For 17 crystals that contain lithium, the table gives the minimum optical phonon frequency, band gap and Poisson's ratio as calculated with PBEsol in VASP 6.6.1.

| crystal | min. optical phonon at Γ (cm⁻¹) | band gap (eV) | Poisson's ratio |
|---|---|---|---|
| NaLi2F3 (Immm) | -79.45 | 7.47 | 0.251 |
| LiAsO3 (R-3c) | -28.15 | 2.38 | 0.268 |
| RbLiSe (P4/nmm) | 68.27 | 2.37 | 0.249 |
| RbLiTa2O6 (Fm-3m) | -205.27 | 2.13 | 0.251 |
| Li4IN (R-3m) | 107.67 | 1.63 | 0.239 |
| LiIrS2 (P-3m1) | 174.44 | 1.06 | 0.261 |
| LiCoO2 (R-3m) | 247.07 | 0.97 | 0.260 |
| LiGaC (half-Heusler) | 436.61 | 0.93 | 0.131 |
| LiTiAlPd (F-43m) | 212.45 | 0.86 | 0.246 |
| Li2Be2SbAs (P-6m2) | -121.60 | 0.80 | 0.215 |
| BaCaLi2As2 (P-3m1) | 72.98 | 0.50 | 0.197 |
| LiGaHg2Te4 (I-4) | 25.94 | 0.49 | 0.332 |
| LiCdN (half-Heusler) | 299.22 | 0.00 | 0.359 |
| LiTiO2 (I4_1/amd) | 224.30 | 0.00 | 0.206 |
| Li2CuAs (P6_3/mmc) | 59.92 | 0.00 | 0.212 |
| Li2GaIr (F-43m) | 175.21 | 0.00 | 0.318 |
| Li2InCd (F-43m) | 124.21 | 0.00 | 0.259 |

The Poisson's ratio of LiCdN, 0.359, is the highest in the table, and that of LiGaC, 0.131, is the lowest. No clear relation between minimum optical phonon frequency and Poisson's ratio emerges from the table.

PBEsol usually gives band gaps smaller than those measured. The table reports imaginary frequencies with a negative sign. Any such mode means that the structure, as given, is not stable.